## Crystals that contain antimony: computed density and density of states near the Fermi level

The table below lists the density and density of states near the Fermi level of 10 crystals that contain antimony, all calculated with r2SCAN in the unnamed code.

| crystal | density (g/cm³) | DOS within 0.2 eV of the Fermi level (states/eV per atom) |
|---|---|---|
| Ga5Sb4As (R3m) | 5.5 | 0.03 |
| SrSbO3 (cubic perovskite) | 5.9 | 0.13 |
| Ga2SbN (R3m) | 5.9 | 0.27 |
| Al2In2Sb3As (Imm2) | 6.0 | 0.44 |
| LiLa2NiSb4 (P-4m2) | 6.9 | 0.38 |
| V2AgSb3 (P-4m2) | 8.0 | 0.32 |
| La2AgAuSb4 (P-4m2) | 8.3 | 0.22 |
| ThSbS (P4/nmm) | 8.5 | 0.40 |
| AgPdSnSb (P3m1) | 8.5 | 0.38 |
| ThSbSe (P4/nmm) | 8.9 | 0.44 |

Close in density (5.9 g/cm³ and 6.0 g/cm³), the crystals Ga2SbN and Al2In2Sb3As are far apart in density of states near the Fermi level, at 0.27 states/eV per atom and 0.44 states/eV per atom. In most cases, a crystal with a higher density also has a higher density of states near the Fermi level. Against this trend, La2AgAuSb4 has a higher density than Al2In2Sb3As (8.3 g/cm³ and 6.0 g/cm³), but a density of states near the Fermi level that is lower, 0.22 states/eV per atom as opposed to 0.44 states/eV per atom.